# Crystals that contain oxygen: minimum direct gap and mean nearest-neighbour distance

Below, the table shows the minimum direct gap and mean nearest-neighbour distance of 7 crystals that contain oxygen, as we calculate them with AM05 in SIESTA.

| crystal | minimum direct gap (eV) | mean nearest-neighbour distance (Å) |
|---|---|---|
| Zr3HfO8 (P1) | 3.66 | 2.0800 |
| Sr2InAgO4 (P4/mmm) | 1.61 | 2.1988 |
| SrTiO3 (cubic perovskite) | 2.19 | 2.1140 |
| Na2NiO2 (Cmc2_1) | 0.98 | 2.0584 |
| La2O3 (R-3) | 3.93 | 2.3813 |
| InCuW2O8 (C2/c) | 0.73 | 1.8973 |
| Au2O3 (Fdd2) | 1.01 | 1.9989 |

The mean nearest-neighbour distance and the minimum direct gap mostly rise together: a larger mean nearest-neighbour distance usually comes with a larger minimum direct gap. Sr2InAgO4 does not follow this trend. Its mean nearest-neighbour distance is larger than that of Zr3HfO8 (2.1988 Å against 2.0800 Å), but its minimum direct gap is smaller (1.61 eV against 3.66 eV). Of all the crystals here, La2O3 shows the largest minimum direct gap, at 3.93 eV, while InCuW2O8 shows the smallest minimum direct gap, at 0.73 eV.